### Films that contain aluminium: ionisation energy, minimum direct gap and electron affinity

The table below lists the ionisation energy, minimum direct gap and electron affinity of 8 films that contain aluminium, all calculated with LDA in GPAW. The crystal structures were relaxed with PBEsol beforehand.

| crystal | crystal structure | film | ionisation energy (eV) | minimum direct gap (eV) | electron affinity (eV) |
|---|---|---|---|---|---|
| Sc2Al3Ga5N10(11-20) | – | 8 Å, Sc at the surface | 4.79 | 2.1 | 2.7 |
| Al2GaP3(010) | Imm2 | 17.4 Å | 5.61 | 1.6 | 4.5 |
| Al2GaSb3(010) | Imm2 | 13.0 Å | 4.75 | 1.1 | 4.2 |
| AlCuSe2(110) | I-42d | 5.9 Å | 5.71 | 0.8 | 5.1 |
| Al2SbP(11-20) | R3m | 10.3 Å | 5.16 | 0.8 | 4.8 |
| Al2GaP2N(100) | Imm2 | 9.0 Å | 5.40 | 0.8 | 4.6 |
| InAlN2(110) | I-42d | 5.0 Å | 5.35 | 0.7 | 4.7 |
| AlIn4As2P3(010) | Cm | 6.2 Å | 5.35 | 0.7 | 4.8 |

There is a rough inverse trend. A larger electron affinity usually comes with a smaller minimum direct gap. This does not hold for AlCuSe2(110) and InAlN2(110), though: the electron affinity of AlCuSe2(110) is larger (5.1 eV compared with 4.7 eV), yet its minimum direct gap is larger than that of InAlN2(110) (0.8 eV compared with 0.7 eV). AlCuSe2(110) has the largest electron affinity in the table at 5.1 eV, and Sc2Al3Ga5N10(11-20) the smallest at 2.7 eV. Splitting the table: 4 crystals contain gallium, and their mean electron affinity is 4.0 eV, against 4.8 eV for the remaining ones.